**Computed longitudinal speed of sound, mean nearest-neighbour distance and Debye temperature for a set of crystals of the Cu3Au type**

Calculated values of longitudinal speed of sound, mean nearest-neighbour distance and Debye temperature are reported here for 8 crystals of the Cu3Au type. They were obtained with VASP at the PBE level.

| crystal | longitudinal speed of sound (km/s) | mean nearest-neighbour distance (Å) | elastic Debye temperature (K) |
|---|---|---|---|
| Ag3Pt | 3.65 | 2.890 | 215.69 |
| TaIr3 | 5.39 | 2.775 | 421.91 |
| Ni3Sn | 5.34 | 2.641 | 406.22 |
| GaPt3 | 4.26 | 2.787 | 284.94 |
| TaRu3 | 5.78 | 2.756 | 419.71 |
| YIn3 | 3.50 | 3.290 | 212.96 |
| SrGa3 | 3.71 | 3.204 | 257.77 |
| InCu3 | 4.22 | 2.734 | 275.34 |

Across the table, the mean nearest-neighbour distance is largest for YIn3 (3.290 Å) and smallest for Ni3Sn (2.641 Å). In most cases, a crystal whose longitudinal speed of sound is higher has a mean nearest-neighbour distance that is smaller. TaIr3 and InCu3 depart from this trend: TaIr3 has the higher longitudinal speed of sound (5.39 km/s against 4.22 km/s), yet its mean nearest-neighbour distance is larger (2.775 Å against 2.734 Å).